**Calculated Young's modulus and lattice parameter a for crystals of space group I4_1/a**

Using UPET with PET-OMAD-S, the Young's modulus and lattice parameter a were calculated for 14 crystals of space group I4_1/a. The table shows the results.

```json
[
  {"crystal": "KTcO4", "Young's modulus (GPa)": 27.59, "a (Å)": 5.658},
  {"crystal": "NaIO4", "Young's modulus (GPa)": 31.11, "a (Å)": 5.375},
  {"crystal": "SrMoS4", "Young's modulus (GPa)": 31.36, "a (Å)": 6.192},
  {"crystal": "SrWS4", "Young's modulus (GPa)": 35.06, "a (Å)": 6.245},
  {"crystal": "CaMoS4", "Young's modulus (GPa)": 39.61, "a (Å)": 6.082},
  {"crystal": "BaMoO4", "Young's modulus (GPa)": 63.34, "a (Å)": 5.587},
  {"crystal": "BaWO4", "Young's modulus (GPa)": 64.72, "a (Å)": 5.620},
  {"crystal": "BiVO4", "Young's modulus (GPa)": 128.56, "a (Å)": 5.109},
  {"crystal": "InAsO4", "Young's modulus (GPa)": 135.69, "a (Å)": 4.869},
  {"crystal": "NiAu2O4", "Young's modulus (GPa)": 143.12, "a (Å)": 5.464},
  {"crystal": "YAsO4", "Young's modulus (GPa)": 166.78, "a (Å)": 5.007},
  {"crystal": "ZrHfO4", "Young's modulus (GPa)": 201.70, "a (Å)": 5.048},
  {"crystal": "HfGeO4", "Young's modulus (GPa)": 249.94, "a (Å)": 4.845},
  {"crystal": "HfSiO4", "Young's modulus (GPa)": 296.10, "a (Å)": 4.712}
]
```

For the Young's modulus, the extremes are HfSiO4 at 296.10 GPa and KTcO4 at 27.59 GPa. On the whole, the lattice parameter a is smaller where the Young's modulus is higher. The tendency does not hold for SrWS4 and KTcO4: SrWS4 has the higher Young's modulus, 35.06 GPa against 27.59 GPa, but a larger lattice parameter a, 6.245 Å against 5.658 Å. A mean Young's modulus of 249.25 GPa is found for the 3 crystals that contain hafnium, and one of 78.81 GPa for the others.